The following table reports calculated values of the c-axis thermal expansion coefficient at 300 K, heat capacity at 300 K and elastic constant C12 for 7 crystals that contain carbon, obtained at the PET-OMAD-S level in UPET 0.3.1.

```json
[
  {"crystal": "NbC", "structure": "WC type", "c-axis thermal expansion coefficient at 300 K (×10⁻⁶/K)": 9.75, "isobaric heat capacity at 300 K (J/(K·mol of atoms))": 19.73, "C12 (GPa)": 150.0},
  {"crystal": "TiNbC2", "structure": "P4/mmm", "c-axis thermal expansion coefficient at 300 K (×10⁻⁶/K)": 6.81, "isobaric heat capacity at 300 K (J/(K·mol of atoms))": 18.20, "C12 (GPa)": 194.2},
  {"crystal": "TiTaC2", "structure": "P4/mmm", "c-axis thermal expansion coefficient at 300 K (×10⁻⁶/K)": 6.54, "isobaric heat capacity at 300 K (J/(K·mol of atoms))": 17.99, "C12 (GPa)": 217.1},
  {"crystal": "YC2", "structure": "I4/mmm", "c-axis thermal expansion coefficient at 300 K (×10⁻⁶/K)": 6.44, "isobaric heat capacity at 300 K (J/(K·mol of atoms))": 18.76, "C12 (GPa)": 88.6},
  {"crystal": "ZrTaC2", "structure": "P4/mmm", "c-axis thermal expansion coefficient at 300 K (×10⁻⁶/K)": 5.62, "isobaric heat capacity at 300 K (J/(K·mol of atoms))": 18.64, "C12 (GPa)": 220.3},
  {"crystal": "WMoC2", "structure": "P-3m1", "c-axis thermal expansion coefficient at 300 K (×10⁻⁶/K)": 2.21, "isobaric heat capacity at 300 K (J/(K·mol of atoms))": 18.41, "C12 (GPa)": 188.3},
  {"crystal": "Cs2PdC2", "structure": "P-3m1", "c-axis thermal expansion coefficient at 300 K (×10⁻⁶/K)": -8.11, "isobaric heat capacity at 300 K (J/(K·mol of atoms))": 21.79, "C12 (GPa)": 18.3}
]
```

In most of these crystals a higher elastic constant C12 is matched by a lower heat capacity at 300 K, although this holds as a tendency rather than a rule. A counterexample is provided by ZrTaC2, whose elastic constant C12 is higher than that of TiNbC2 (220.3 GPa against 194.2 GPa) while its heat capacity at 300 K is higher (18.64 J/(K·mol of atoms) against 18.20 J/(K·mol of atoms)). At one end of the range of elastic constants C12 stands ZrTaC2 with 220.3 GPa, at the other Cs2PdC2 with 18.3 GPa.